What follows is a table of longitudinal speed of sound, formation energy and Debye temperature for 8 crystals of space group C2, computed with PET-OMAD-S in UPET 0.3.1.

```
crystal,longitudinal speed of sound (km/s),formation energy (eV/atom),elastic Debye temperature (K)
ZnHgSiSe2S2,3.532,-0.48,229
Zn4SiSn3P8,5.389,-0.21,359
Cd2SiGeAs2P2,4.770,-0.11,299
Li2In2Te3S,3.082,-0.66,173
Hf3Ti3Mo2N4,5.556,-1.18,414
Ta2NbAl2W3,4.845,-0.10,339
Hf5TiMo2N4,5.116,-1.15,388
Ti2WSi2Ge4,6.032,-0.41,489
```

The longitudinal speed of sound and the Debye temperature mostly move together in this table, with a higher longitudinal speed of sound usually meaning a higher Debye temperature. Compare Zn4SiSn3P8 with Hf5TiMo2N4: the longitudinal speed of sound is 5.389 km/s for Zn4SiSn3P8 and 5.116 km/s for Hf5TiMo2N4, so Zn4SiSn3P8 has the higher longitudinal speed of sound. Even so, its Debye temperature of 359 K is lower than the 388 K of Hf5TiMo2N4. If you separate out the 3 crystals that contain titanium, their mean longitudinal speed of sound is 5.568 km/s, compared with 4.324 km/s for the rest.